### Crystals of three elements, volume per atom and bulk modulus

Listed below are the volume per atom and bulk modulus of 7 crystals of three elements, as calculated with LDA in the unnamed plane-wave code.

| crystal | structure | volume per atom (Å³) | bulk modulus (GPa) |
|---|---|---|---|
| B2PN | Cm | 8.43 | 239 |
| NbSiC2 | P6_3mc | 11.92 | 208 |
| Co3RuSi8 | Pm-3m | 12.81 | 201 |
| MnCo2Sb | Heusler | 12.53 | 199 |
| YScO3 | R-3 | 12.47 | 174 |
| NbPbS2 | P6_3/mmc | 20.85 | 86 |
| Cs3TaO8 | I-42m | 17.33 | 40 |

B2PN has the highest bulk modulus of all entries (239 GPa), while Cs3TaO8 has the lowest (40 GPa). On the whole, a higher bulk modulus tends to come with a smaller volume per atom. Co3RuSi8 and YScO3 go against this tendency. With a bulk modulus of 201 GPa, Co3RuSi8 is above YScO3 (174 GPa), while the volume per atom of Co3RuSi8, 12.81 Å³, is larger than that of YScO3, 12.47 Å³.